## Results for point defects in crystals that contain nitrogen: distance to the site's neighbours and substitution energy

Listed are 11 point defects in crystals that contain nitrogen with their distance to the site's neighbours and substitution energy, as calculated by MACE-MPA-0 in MACE.

| crystal | crystal structure | defect | mean distance to neighbours (Å) | substitution energy (eV) |
|---|---|---|---|---|
| CaN2 | I4/mmm | O-doped, cell of 24 atoms | 1.51 | −1.9 |
| B2PN | P-4m2 | C-doped, cell of 32 atoms | 1.66 | −0.1 |
| Mg2TaN3 | C2/m | Mo-doped, cell of 36 atoms | 2.13 | 2.5 |
| ScN | rock salt | V-doped, cell of 32 atoms | 2.16 | 2.0 |
| Al3GaPN3 | P3m1 | In-doped, cell of 32 atoms | 2.16 | 2.1 |
| TiN | rock salt | O-doped, cell of 32 atoms | 2.21 | −1.7 |
| Zr4Al2CN | P-3m1 | O-doped, cell of 32 atoms | 2.32 | −3.2 |
| NbN | NiAs type | P-doped, cell of 36 atoms | 2.34 | 3.2 |
| Hf4C3N | Pm-3m | O-doped, cell of 32 atoms | 2.37 | −3.6 |
| Ga2PN | R3m | S-doped, cell of 28 atoms | 2.49 | −1.2 |
| Hf2IBrN2 | – | S-doped, sheet, cell of 24 atoms | 2.85 | 0.8 |

Within this set, the distance to the site's neighbours cannot be inferred from the substitution energy, as no clear relation between them is seen. Values of the substitution energy range from −3.6 eV for O-doped Hf4C3N to 3.2 eV for P-doped NbN. The defects are neutral, and their energies are given for atoms exchanged with the pure elements.